Results for crystals of space group P3m1 that contain hydrogen: lattice parameter a and formation energy

This page collects calculated lattice parameter a and formation energy for 6 crystals of space group P3m1 that contain hydrogen. The calculations used PBEsol as implemented in ABINIT 10.8.3.

```
crystal,a (Å),formation energy (eV/atom)
BaAlGeH,4.333,-0.56
SrAlGeH,4.230,-0.55
SrGaSiH,4.149,-0.47
CaGaSiH,4.055,-0.43
AlGePbH,4.222,0.14
GaSiPbH,4.129,0.24
```

The lattice parameter a mostly runs against the formation energy. A crystal whose formation energy is higher usually has a smaller lattice parameter a. The tendency does not hold for AlGePbH and SrGaSiH. With a formation energy of 0.14 eV/atom against -0.47 eV/atom, AlGePbH still has a lattice parameter a of 4.222 Å, which is larger than the 4.149 Å of SrGaSiH.